This table holds calculated change in volume per atom, density of states near the Fermi level and distance to the site's neighbours for 17 point defects in crystals that contain nitrogen. The method was PBEsol, run in VASP.

```
crystal    crystal structure                      defect  change in volume (%)  DOS within 0.4 eV of the Fermi level (states/eV per atom)  mean distance to neighbours (Å)
Zr3TiN4               P4/mmm  Cl-doped, cell of 32 atoms                  3.19                                                       0.39                             2.47
WMoN2               P6_3/mmc                       25% O                 13.92                                                       0.46                             2.40
NbVN2                  P-6m2                    11.1% Ta                  0.03                                                       0.22                             2.18
ZrHfN2                 P-6m2                      25% Se                 15.49                                                       0.42                             2.74
HfMoN2                 P-6m2   W-doped, cell of 36 atoms                 −0.69                                                       0.52                             2.17
ZrMoN2                 P-6m2                      25% Hf                 −0.41                                                       0.53                             2.26
ZrTiN2                  R-3m  Pb-doped, cell of 28 atoms                  4.98                                                       0.37                             2.40
Zr3N2                   R-3c                    16.7% Pb                  6.03                                                       0.41                             2.68
Ti4C3N                 Pm-3m  Cl-doped, cell of 32 atoms                  3.25                                                       0.28                             2.34
Nb4N3                 I4/mmm                     6.67% O                  0.16                                                       0.39                             2.24
Al2In2PN3               Pmm2  Zn-doped, cell of 32 atoms                 −0.10                                                       0.09                             2.08
Al4SbAs2N               Pmm2   P-doped, cell of 32 atoms                 −0.70                                                       0.10                             2.36
NbN                NiAs type                    12.5% Ta                  0.06                                                       0.20                             2.18
HfTi2CN2                P3m1   W-doped, cell of 24 atoms                 −1.44                                                       0.36                             2.19
Hf2Ti3N5                Immm                      20% Se                 17.78                                                       0.52                             2.68
ScTaN2              P6_3/mmc   O-doped, cell of 32 atoms                  0.13                                                       0.21                             2.23
ZrHf3CN3                 R3m  Se-doped, cell of 32 atoms                  3.42                                                       0.28                             2.49
```

- Compare the change in volume per atom with the distance to the site's neighbours. In most cases the crystal whose change in volume per atom is larger also has the larger distance to the site's neighbours.
- NbN with 12.5% Ta and P-doped Al4SbAs2N break the pattern. With 0.06 % against −0.70 %, NbN with 12.5% Ta has the larger change in volume per atom. Its distance to the site's neighbours of 2.18 Å is smaller than the 2.36 Å of P-doped Al4SbAs2N.
- Hf2Ti3N5 with 20% Se has the largest change in volume per atom in the table, at 17.78 %. W-doped HfTi2CN2 has the smallest change in volume per atom, at −1.44 %.